## Volume per atom, elastic constant C12 and formation energy across crystals of three elements

Each row is one of 14 crystals of three elements. The columns give volume per atom, elastic constant C12 and formation energy. Every value was calculated with MACE-MPA-0, using MACE 0.3.16.

```
crystal,structure,volume per atom (Å³),C12 (GPa),formation energy (eV/atom)
FeCo6Pt,P4/mmm,11.8,150.4,-0.01
CeScO3,P3m1,13.5,133.6,-3.46
Ta2RuN3,P3,11.0,846.6,-0.63
Fe2Co3Ni3,P-4m2,11.3,137.1,-0.04
CoCuPt,P6_3/mmc,13.3,211.4,0.10
Ga3InB,Pm-3m,18.1,53.6,0.32
LaMg2Al3,P6/mmm,21.6,29.9,-0.20
HfCr2N3,I4/mmm,10.1,193.0,-0.91
In3BN4,P-43m,12.6,132.1,-0.01
AlGaIr2,P4/mmm,13.9,221.1,-0.68
AlAgGe,half-Heusler,19.8,63.4,0.09
GaInP2,P-4m2,23.7,38.5,-0.31
ZnSiN2,P-6m2,10.5,182.7,-0.06
HfPt2Sn,Heusler,18.5,160.6,-0.76
```

The elastic constant C12 and the volume per atom tend to move in opposite directions. Crystals with a higher elastic constant C12 mostly have a smaller volume per atom. AlGaIr2 and Fe2Co3Ni3 form an exception. AlGaIr2 has a higher elastic constant C12 (221.1 GPa against 137.1 GPa). Its volume per atom is larger all the same (13.9 Å³ against 11.3 Å³). Another departure involves HfPt2Sn and In3BN4. With 160.6 GPa, HfPt2Sn exceeds the 132.1 GPa of In3BN4 in elastic constant C12. The volume per atom of HfPt2Sn still does not follow. At 18.5 Å³, it is larger than the 12.6 Å³ of In3BN4. The elastic constant C12 spans from 29.9 GPa for LaMg2Al3 to 846.6 GPa for Ta2RuN3.